Computed volume per atom, bulk modulus, Fermi velocity and density for a set of crystals that contain gallium

The following table lists 13 crystals that contain gallium together with their volume per atom, bulk modulus, Fermi velocity and density, values that were obtained from PBE calculations carried out in VASP.

```
crystal	structure	volume per atom (Å³)	bulk modulus (GPa)	mean Fermi velocity (×10⁵ m/s)	density (g/cm³)
Ga2TeS	R-3m	22.1	54.01	7.91	5.62
YGa3	Cu3Au type	19.6	67.22	7.63	6.30
TiGa2Ag	Heusler	16.8	90.04	2.97	7.31
GaAgO2	P3m1	14.0	87.85	1.28	6.23
GaAs	rock salt	19.6	71.29	9.31	6.12
GaSb	NiAs type	24.6	53.31	9.01	6.47
ScGa	CsCl type	18.9	76.59	4.04	5.03
Ti2AlGa	Cmmm	16.0	116.09	3.21	5.01
GaSb	Immm	24.0	53.16	12.10	6.62
GaP	NiAs type	17.4	85.11	7.13	4.82
AlGaPN	R3m	15.9	100.71	4.75	3.69
LiGa2Ru	Heusler	14.0	115.69	6.91	7.36
GaInS2	P4/mmm	20.9	61.69	7.67	4.94
```

In most cases, a crystal whose volume per atom is larger than that of another also has the higher Fermi velocity of the two, though some pairs depart from this pattern. TiGa2Ag runs against this tendency: its volume per atom of 16.8 Å³ is larger than that of LiGa2Ru (14.0 Å³), yet its Fermi velocity, 2.97 ×10⁵ m/s, is lower than the 6.91 ×10⁵ m/s found for LiGa2Ru. Likewise, Ga2TeS has a larger volume per atom than GaAs, with 22.1 Å³ as opposed to 19.6 Å³, but its Fermi velocity is lower: 7.91 ×10⁵ m/s for Ga2TeS and 9.31 ×10⁵ m/s for GaAs. The highest Fermi velocity in the table is found for GaSb (Immm), namely 12.10 ×10⁵ m/s, and the lowest for GaAgO2, namely 1.28 ×10⁵ m/s.